### Data brief: density and volume per atom of elemental crystals

For each of 13 elemental crystals, the table gives the density and volume per atom as calculated with PBE in VASP. Slightly too large volumes, and hence slightly too low densities, are typical of PBE.

```
crystal      density (g/cm³)  volume per atom (Å³)
As (Cmm2)                4.9                  25.4
Os (Pm-3m)              18.9                  16.7
Si (P4_122)              2.4                  19.7
Cu (P2_1/m)              8.8                  12.0
C (diamond)              3.5                   5.7
Te (P4/mbm)              5.5                  38.6
Gd (bcc)                 7.9                  33.1
I (I4/mmm)               4.9                  43.4
La (Pm-3n)               6.3                  36.9
Li (Fm-3m)               0.5                  24.0
C (P-4c2)                3.4                   5.9
V (P4/mmm)               5.5                  15.3
Zr (hcp)                 6.5                  23.4
```

Of all the entries, Os has the highest density, at 18.9 g/cm³. The lowest density, 0.5 g/cm³, is found for Li. The data show no evident relation between the density and the volume per atom. The density follows from the mean atomic mass in u over the volume per atom in Å³, multiplied by 1.6605 to convert to g/cm³.